For 14 crystals of four elements I have computed the densities of states near the Fermi level with PBE, using FLEUR. The results are collected in the table below. The column of mean atomic masses stands apart from the others: its values follow from the composition alone.

| crystal | structure | DOS within 0.2 eV of the Fermi level (states/eV per atom) | mean atomic mass (u) |
|---|---|---|---|
| AlGa2As2N | P3m1 | 0.104 | 55.05 |
| PtIrRu2Si4 | Pm | 0.254 | 87.72 |
| GaCuAg5Sn | Pmm2 | 0.272 | 98.92 |
| InAuPdPt | Pmm2 | 0.287 | 153.32 |
| Zr2NiPtSi4 | Pm | 0.289 | 68.57 |
| HfRuPb2O6 | C2/m | 0.308 | 79.00 |
| NbMo2CN2 | P3m1 | 0.332 | 54.14 |
| HfTi2CN2 | Immm | 0.336 | 52.37 |
| Mn2GaAg4Sn | R-3m | 0.340 | 91.22 |
| SrPd2AsP | P4mm | 0.345 | 81.27 |
| LuNi2B2C | I4/mmm | 0.505 | 54.33 |
| HfTa3P2C2 | P3m1 | 0.651 | 100.91 |
| Mn3CuAu2Sn2 | Amm2 | 0.743 | 107.47 |
| Y4MgScOs2 | R-3m | 0.836 | 100.67 |

The highest density of states near the Fermi level in the table belongs to Y4MgScOs2 and the lowest to AlGa2As2N. I have looked for a pattern linking density of states near the Fermi level and mean atomic mass in these data and found none that is clear. I find InAuPdPt and Zr2NiPtSi4 almost equal in density of states near the Fermi level (0.287 states/eV per atom and 0.289 states/eV per atom), yet far apart in mean atomic mass (153.32 u and 68.57 u).